The following table gives the elastic constant C33, shear modulus and elastic constant C44 of 8 crystals that contain oxygen, as calculated in SIESTA 5.4.2 with revPBE.

```
crystal    structure  C33 (GPa)  shear modulus (GPa)  C44 (GPa)
LiBiO3           R-3         69                 20.2          9
ScAlAg2O4      P-3m1        352                 41.0         13
ScGaO3           R32        256                 74.9         68
CrWO6         P4/mmm        522                112.3         67
SnCO4            I-4         48                 19.4         26
ZrO2          rutile        422                 93.0         96
Ba2TiPbO6     P4/mmm        210                 78.2         76
ReWO6         P4/mmm        623                125.4         65
```

The shear modulus and the elastic constant C33 mostly move in the same direction. A crystal with a higher shear modulus usually also has a higher elastic constant C33. Comparing Ba2TiPbO6 with ScAlAg2O4 shows an exception. The shear modulus of Ba2TiPbO6 is higher (78.2 GPa against 41.0 GPa), while its elastic constant C33 is lower (210 GPa against 352 GPa). At the upper end of the shear modulus values is ReWO6, with 125.4 GPa. At the lower end is SnCO4, with 19.4 GPa.